The values below are densities of states near the Fermi level of 6 crystals with the zinc-blende structure, computed with WC as implemented in FLEUR MaX-R8.1. These calculations start from structures relaxed with another method, r2SCAN. Unlike the other columns, the mean atomic mass comes directly from the formula, not from the calculations.

| crystal | mean atomic mass (u) | DOS within 0.2 eV of the Fermi level (states/eV per atom) |
|---|---|---|
| VN | 32 | 1.08 |
| CuF | 41 | 1.34 |
| GaGe | 71 | 0.58 |
| InGe | 94 | 0.67 |
| GeSn | 96 | 0.05 |
| GaBi | 139 | 0.12 |

In this table, the density of states near the Fermi level tends to fall as the mean atomic mass rises. The tendency does not hold for CuF and VN. With 41 u against 32 u, CuF leads in mean atomic mass, while its density of states near the Fermi level of 1.34 states/eV per atom is higher than the 1.08 states/eV per atom of VN.